What follows is a table of volume per atom, band gap and formation energy for 9 crystals of 5 elements, computed with PBEsol in the unnamed plane-wave code. Keep in mind that PBEsol tends to give band gaps smaller than the measured values.

| crystal | volume per atom (Å³) | band gap (eV) | formation energy (eV/atom) |
|---|---|---|---|
| Cs2GePbI2Br4 (I4/mmm) | 39.0 | 0.72 | -1.25 |
| ZrHfTiAlN (Amm2) | 15.7 | 0.00 | -1.04 |
| TiZnCu2Se2S2 (Aem2) | 19.9 | 0.00 | -0.60 |
| Ni3PdIr4Si5Ge3 (Pm) | 13.9 | 0.00 | -0.56 |
| LiTaNbAgTe6 (Cm) | 24.6 | 0.00 | -0.40 |
| AlGa4SbAs2P2 (Cm) | 22.7 | 0.67 | -0.31 |
| Mg2Ni4RhRuC2 (I4/mmm) | 11.4 | 0.00 | -0.18 |
| ScNi6TeC2S (Pm) | 13.2 | 0.00 | -0.16 |
| MnFe4Co6Ni4Pd (Fmmm) | 11.0 | 0.00 | 0.02 |

- The volume per atom is largest for Cs2GePbI2Br4 (39.0 Å³) and smallest for MnFe4Co6Ni4Pd (11.0 Å³).
- On the whole, the volume per atom goes down as the formation energy goes up: where the formation energy is higher, the volume per atom is mostly smaller.
- The tendency does not hold for LiTaNbAgTe6 and ZrHfTiAlN. Although LiTaNbAgTe6 has a higher formation energy (-0.40 eV/atom against -1.04 eV/atom), its volume per atom (24.6 Å³) is larger than that of ZrHfTiAlN (15.7 Å³).
- Among the 4 crystals that contain nickel, the volume per atom averages 12.4 Å³, while the other crystals average 24.4 Å³.